Listed below are the band gap and ionisation energy of 7 sheets that contain aluminium. All values are calculated, with LDA as the method and GPAW as the program. Structural relaxation had been carried out in advance with r2SCAN+D3(BJ), and the resulting geometries were used as given.

```
crystal,form,band gap (eV),ionisation energy (eV)
AlClO,single layer,5.8,7.989
AlCl3,single layer,5.5,7.739
AlHO2,single layer,4.9,5.813
ScAlCl6,single layer,3.7,8.175
AlTe,2 layers,1.7,5.193
Al2GaTe3,2 layers,1.6,4.945
AlSe,5 layers,1.2,5.038
```

A larger band gap is, for the most part, accompanied by a higher ionisation energy. The comparison of AlCl3 with ScAlCl6 runs against this tendency. Although the band gap of AlCl3 is larger, at 5.5 eV compared with 3.7 eV, its ionisation energy of 7.739 eV is lower than the 8.175 eV of ScAlCl6. For the 3 entries that contain chlorine, the mean band gap amounts to 5.0 eV, as against 2.4 eV for the remainder.